Fermi velocity and density of states at the Fermi level for a set of crystals that contain palladium

In this example we computed the Fermi velocity and density of states at the Fermi level of 7 crystals that contain palladium. Every calculation used PBE and was run in VASP.

```
crystal,mean Fermi velocity (×10⁵ m/s),DOS at the Fermi level (states/eV per atom)
Li2GaPd (F-43m),8.4,0.4
Li2InPd (F-43m),8.7,0.4
MgInPd2 (Heusler),9.5,0.4
Pd2BiAs (P-6m2),8.1,0.5
CuAgPd2 (C2/m),5.7,0.5
FeCoPd2 (P4/mmm),3.3,0.8
ZnCoPdPt (Pmm2),2.8,0.9
```

Of all the crystals, MgInPd2 had the highest Fermi velocity (9.5 ×10⁵ m/s), while ZnCoPdPt had the lowest (2.8 ×10⁵ m/s). The Fermi velocity and the density of states at the Fermi level tended to move in opposite directions. Crystals whose Fermi velocity was higher mostly had a density of states at the Fermi level that was lower.